Consider the following 12 crystals that contain oxygen. Their band gap and mean nearest-neighbour distance were calculated using the unnamed plane-wave code at the PBEsol level, and the results are given in the table.

```
crystal     structure  band gap (eV)  mean nearest-neighbour distance (Å)
Y3Si5N9O         Pbcm            2.5                               1.8140
CrWO6          P4/mmm            0.0                               1.8316
Zr2TiGe3O9       Amm2            2.4                               1.9105
MgZn4O5           R3m            0.9                               1.9685
WMoO4              Pc            0.0                               1.9705
ZrSnO4             Pc            3.0                               2.0337
LaRhO3           Pnma            0.6                               2.1064
YSc3O6         Pmn2_1            2.4                               2.1188
In2CO            P3m1            0.0                               2.1841
PrYO2F2           R3m            0.0                               2.3203
LaYO2F2           R3m            4.5                               2.3318
Y2SeO2         I4/mmm            2.1                               2.4138
```

Compare PrYO2F2 and LaYO2F2. Their mean nearest-neighbour distances are nearly equal (2.3203 Å and 2.3318 Å), whereas the band gap is 0.0 eV for the one and 4.5 eV for the other. In this table there is no clear relation between the mean nearest-neighbour distance and the band gap. It is usual for band gaps from PBEsol to fall below the measured values.